**Computed change in volume per atom, density of states near the Fermi level and distance to the site's neighbours for point defects in crystals that contain aluminium**

Using PBEsol as implemented in VASP, we computed the change in volume per atom, density of states near the Fermi level and distance to the site's neighbours of 8 point defects in crystals that contain aluminium. The table below summarizes these values.

| crystal | crystal structure | defect | change in volume (%) | DOS within 0.4 eV of the Fermi level (states/eV per atom) | mean distance to neighbours (Å) |
|---|---|---|---|---|---|
| TiNbAl2Ru4 | P4/mmm | Ga-doped, cell of 32 atoms | 0.048 | 0.6 | 2.630 |
| NbAl2Ru2WMo2 | P-4m2 | 12.5% Zn | −0.106 | 0.9 | 2.673 |
| Al2NiRu | P4/mmm | 12.5% Pd | 0.169 | 0.3 | 2.727 |
| Ti3AlCu6 | Amm2 | 16.7% Co | −2.109 | 0.7 | 2.748 |
| Al5Cu | Cmmm | Au-doped, cell of 36 atoms | 1.004 | 0.4 | 2.811 |
| ZrHfAl6 | I4mm | 20% Sc | 0.199 | 0.3 | 2.883 |
| Sc2Al | P6_3/mmc | 16.7% In | 1.338 | 1.1 | 3.108 |
| La3Al11 | Immm | Y-doped, cell of 28 atoms | −1.208 | 0.4 | 3.307 |

The values of the distance to the site's neighbours span from 2.630 Å, found for Ga-doped TiNbAl2Ru4, to 3.307 Å, found for Y-doped La3Al11. The change in volume per atom does not follow the distance to the site's neighbours in any evident way across this set. The distance to the site's neighbours of Al2NiRu with 12.5% Pd (2.727 Å) is close to that of Ti3AlCu6 with 16.7% Co (2.748 Å), whereas their change in volume per atom is clearly different (0.169 % and −2.109 %).